# Calculated maximum atomic spin moment and maximum gap near the Fermi level of point defects in crystals that contain selenium

We collect here the maximum atomic spin moment and maximum gap near the Fermi level of 19 point defects in crystals that contain selenium. Each value was computed with HSE06 using VASP 6.6.1. The crystal structures were relaxed beforehand with PBEsol.

| crystal | crystal structure | defect | max. spin moment of an atom (μB) | max. gap near the Fermi level (eV) |
|---|---|---|---|---|
| MnBi2Se4 | C2/m | Se vacancy (site 3 of 4), cell of 27 atoms | 4.444 | 0.87 |
| MnGeP2Se6 | – | Se-on-P antisite, sheet, cell of 30 atoms | 4.304 | 1.13 |
| Mg3Se2S | Imm2 | Cu-doped, cell of 30 atoms | 0.460 | 2.20 |
| MgZnSe2 | R3m | 12.5% P | 0.302 | 1.94 |
| Zn2SeS | Cm | Zn vacancy (site 1 of 6), cell of 35 atoms | 0.286 | 2.30 |
| Th2SeN2 | I4/mmm | P-doped, cell of 25 atoms | 0.279 | 1.68 |
| GaAgSe2 | I-42d | 25% Sb | 0.274 | 0.31 |
| In2SeS | – | Sb-doped, sheet, cell of 32 atoms | 0.262 | 1.47 |
| Mg6Te2SeS3 | Pmm2 | Mg vacancy (site 2 of 6), cell of 23 atoms | 0.236 | 2.16 |
| Sb2Te2Se | – | Sb vacancy (next to 6 Te), sheet, cell of 34 atoms | 0.227 | 1.06 |
| PbSe | rock salt | Pb interstitial, cell of 33 atoms | 0.183 | 0.47 |
| RbLiSe | P4/nmm | Li vacancy, cell of 23 atoms | 0.142 | 3.14 |
| RbAuSe | Cmcm | Au vacancy, +1.5% biaxial strain in the (001) plane, cell of 23 atoms | 0.122 | 2.48 |
| HfSe2 | – | 7.14% Br, sheet | 0.118 | 1.13 |
| GeBiSbSe4 | – | Sn-doped, sheet, cell of 28 atoms | 0.110 | 0.47 |
| SnSeS | – | 14.3% Cl, sheet | 0.097 | 1.60 |
| Cs2Se | Pnma | Cs vacancy (3-fold site), cell of 23 atoms | 0.092 | 2.69 |
| K3BaSe2Cl | P4/mmm | Cl vacancy, cell of 27 atoms | 0.007 | 1.03 |
| HfSeS | – | Se vacancy, sheet, cell of 35 atoms | 0.000 | 1.50 |

The table shows no clear relation between the maximum atomic spin moment and the maximum gap near the Fermi level. The maximum atomic spin moment is almost identical for P-doped Th2SeN2 (0.279 μB) and GaAgSe2 with 25% Sb (0.274 μB). The maximum gap near the Fermi level, by contrast, is 1.68 eV for P-doped Th2SeN2 and 0.31 eV for GaAgSe2 with 25% Sb. At 4.444 μB, the maximum atomic spin moment of the Se vacancy in MnBi2Se4 is the largest in the set. At 0.000 μB, that of the Se vacancy in HfSeS is the smallest.